Computed electron affinity and minimum direct gap across a set of films with (11-20) faces

Listed here are 7 films with (11-20) faces together with their electron affinity and minimum direct gap, which were obtained from SCAN+rVV10 calculations in VASP. Before these calculations, the structures had been relaxed with HSE06.

| crystal | crystal structure | film | electron affinity (eV) | minimum direct gap (eV) |
|---|---|---|---|---|
| MgCN2(11-20) | P6_3/mmc | 4.9 Å | 2.0 | 3.270 |
| CaSnO3(11-20) | R-3 | 11.0 Å | 3.7 | 2.852 |
| AlBN2(11-20) | R3m | 7.1 Å | 2.5 | 2.724 |
| ZrZnN2(11-20) | P3m1 | 9.8 Å | 2.0 | 2.629 |
| Zn2BeTeSe2(11-20) | P3m1 | 9.9 Å | 3.5 | 2.281 |
| Sr2ScBiO6(11-20) | R-3 | 11.6 Å | 4.5 | 1.776 |
| Al2Ga3SbP4(11-20) | R3m | 7.9 Å | 4.2 | 1.456 |

- In most cases, a larger minimum direct gap goes together with a smaller electron affinity.
- One deviation concerns CaSnO3(11-20) and ZrZnN2(11-20), where the minimum direct gap is larger for CaSnO3(11-20) (2.852 eV, compared with 2.629 eV for ZrZnN2(11-20)) but the electron affinity of CaSnO3(11-20) (3.7 eV) is larger than that of ZrZnN2(11-20) (2.0 eV).
- A mean electron affinity of 2.2 eV is found for the 3 entries that contain nitrogen, while the remaining entries give 4.0 eV.